**Films that contain indium and their mean nearest-neighbour distance and surface energy**

Below are 8 films that contain indium. For each, the mean nearest-neighbour distance and surface energy are given. The values come from SevenNet-l3i5 calculations in SevenNet 0.13.0.

| crystal | crystal structure | film | mean nearest-neighbour distance (Å) | surface energy (J/m²) |
|---|---|---|---|---|
| InNi2Bi(100) | Pmn2_1 | 4.0 Å | 2.55 | 0.429 |
| In3AsP2(100) | I-4m2 | 4.3 Å | 2.55 | 0.443 |
| In2AsP(11-20) | R3m | 8.5 Å | 2.60 | 0.492 |
| Ga4InAs5(100) | Imm2 | 8.3 Å | 2.48 | 0.504 |
| InP(110) | zinc blende | 16.8 Å | 2.56 | 0.568 |
| Ga2InAsP2(010) | Cm | 8.0 Å | 2.41 | 0.602 |
| In2Si2O7(110) | C2/m | 10.4 Å | 1.74 | 0.783 |
| Sc3In2N5(100) | C2/m | 4.6 Å | 2.09 | 1.826 |

Sc3In2N5(100) has the highest surface energy in the table, 1.826 J/m². InNi2Bi(100) has the lowest surface energy, 0.429 J/m². The mean nearest-neighbour distance and the surface energy tend to move in opposite directions. A larger mean nearest-neighbour distance usually comes with a lower surface energy. Compare In2AsP(11-20) and InNi2Bi(100). The mean nearest-neighbour distance of In2AsP(11-20) is larger: 2.60 Å against 2.55 Å. But its surface energy is higher: 0.492 J/m² against 0.429 J/m².